For 12 crystals of space group Pmm2, Fermi velocity, density, lattice parameter c and lattice parameter b were calculated with LDA in the unnamed code and are given in the table.

| crystal | mean Fermi velocity (×10⁵ m/s) | density (g/cm³) | c (Å) | b (Å) |
|---|---|---|---|---|
| Ru2AsTe | 3.68 | 9.74 | 6.304 | 3.610 |
| Ru2AsO | 2.25 | 9.73 | 5.720 | 3.105 |
| HfSnPbC | 5.31 | 9.63 | 7.276 | 3.587 |
| Ru2AsSe | 3.33 | 9.33 | 6.358 | 3.357 |
| Ru2SbS | 3.59 | 9.27 | 6.021 | 3.616 |
| Ru2SN | 3.48 | 8.76 | 5.954 | 2.891 |
| Ru2PS | 3.33 | 7.92 | 6.215 | 3.108 |
| CsTiSeO | 2.14 | 4.62 | 6.936 | 4.113 |
| CsTiTeSe | 1.29 | 4.29 | 8.170 | 4.426 |
| CsTiSeS | 1.42 | 3.90 | 7.798 | 4.074 |
| RbTiSeS | 1.34 | 3.42 | 7.442 | 4.073 |
| KTiSeS | 1.34 | 2.92 | 7.155 | 4.041 |

Where the Fermi velocity was higher, the density was mostly higher too. The comparison of Ru2SbS with Ru2AsO ran the other way. With 3.59 ×10⁵ m/s against 2.25 ×10⁵ m/s, Ru2SbS had the higher Fermi velocity, yet its density of 9.27 g/cm³ was lower than the 9.73 g/cm³ of Ru2AsO. At the top of the range in Fermi velocity stood HfSnPbC with 5.31 ×10⁵ m/s, and at the bottom CsTiTeSe with 1.29 ×10⁵ m/s. The 5 crystals that contain titanium had a mean Fermi velocity of 1.51 ×10⁵ m/s, the others one of 3.57 ×10⁵ m/s.